Here are band gaps for 9 crystals that contain germanium. The calculations used AM05 and were carried out in ABINIT. The input structures had been relaxed with PBEsol. Unlike the other columns, the mean atomic mass needs no calculation. It is fixed by the formula.

```
crystal            band gap (eV)  mean atomic mass (u)
Ge4SnTe5 (Cm)              0.234                 104.7
ZrHf2GeO8 (I-42m)          4.306                  54.1
GeSnO4 (Cmmm)              0.927                  42.6
ZrHfSiGeO8 (I-4)           4.313                  41.5
Si3Ge (P-4m2)              0.299                  39.2
GeO2 (P3_121)              3.450                  34.9
Zr2SiGeO8 (I-4)            4.092                  34.3
SiGeO4 (Cmmm)              3.038                  27.5
Si4GeC5 (I-4m2)            1.271                  24.5
```

The band gap ranges from 0.234 eV for Ge4SnTe5 to 4.313 eV for ZrHfSiGeO8. No clear trend links mean atomic mass and band gap in these data. For the 6 crystals that contain oxygen, the band gap averages 3.354 eV. For all others it averages 0.601 eV.